Below are 17 crystals of space group I4/mmm with their elastic constant C44 and bulk modulus. Each value was computed in the unnamed code at the PBEsol level.

| crystal | C44 (GPa) | bulk modulus (GPa) |
|---|---|---|
| Ba2Sb | 12.4 | 25.47 |
| LaScP | 22.8 | 74.38 |
| Sc2FeGe2Sn4 | 23.7 | 82.21 |
| Li5BrCl4 | 23.8 | 33.16 |
| ZrH2 | 35.5 | 141.19 |
| Al | 38.5 | 82.04 |
| HfH2 | 43.6 | 154.99 |
| ThAl8Cu4 | 54.0 | 112.14 |
| Ta8Co | 67.5 | 212.74 |
| ZrAu2 | 68.7 | 167.82 |
| AlCu8 | 92.1 | 160.88 |
| TaNb2W5 | 100.0 | 271.85 |
| TaAl3 | 109.9 | 138.98 |
| NbPt8 | 125.4 | 283.94 |
| Nb2W2C3 | 135.9 | 305.91 |
| AgRu3 | 171.0 | 273.94 |
| Mn2Al | 195.2 | 225.48 |

The bulk modulus is highest for Nb2W2C3 and lowest for Ba2Sb. The two values are 305.91 GPa and 25.47 GPa. A higher elastic constant C44 usually goes with a higher bulk modulus in this table. The trend fails for TaAl3 against Ta8Co. Elastic constant C44: 109.9 GPa and 67.5 GPa. Bulk modulus: 138.98 GPa and 212.74 GPa. The bulk modulus of TaAl3 is lower despite the higher elastic constant C44. Group 1: the 3 crystals that contain niobium, mean bulk modulus 287.23 GPa. Group 2: all others, mean bulk modulus 134.67 GPa.